## Calculated effective electron mass, effective hole mass and minimum direct gap of crystals of two elements

Listed below are 10 crystals of two elements together with their effective electron mass, effective hole mass and minimum direct gap, as calculated in VASP at the mBJ level. Structural relaxation was carried out earlier with r2SCAN and not repeated for these calculations. The mean atomic mass is simply read off from the formula of each crystal, not obtained from the calculations.

```
crystal,structure,mean atomic mass (u),electron mass (mₑ),hole mass (mₑ),minimum direct gap (eV)
Al2O3,Ia-3,20.4,0.424,4.1,7.5
TiO2,I4_1/amd,26.6,0.856,1.9,3.5
TiO2,Pbca,26.6,1.892,1.9,3.2
ZnS,P6_3mc,48.7,0.268,0.6,3.8
ZnS,wurtzite,48.7,0.272,0.6,3.8
AlAs,zinc blende,51.0,0.355,0.3,2.9
CdS,P6_3mc,72.2,0.247,0.6,2.6
GaAs,zinc blende,72.3,0.087,0.2,1.5
Ru2Ge3,P-4c2,84.0,1.914,0.3,0.3
InAs,zinc blende,94.9,0.040,0.1,0.5
```

There is a tendency, rather than a strict rule, for a larger effective hole mass to accompany a lower mean atomic mass. The trend does not hold for CdS and AlAs. Although the effective hole mass of CdS is larger (0.6 mₑ against 0.3 mₑ), its mean atomic mass of 72.2 u is higher than the 51.0 u of AlAs.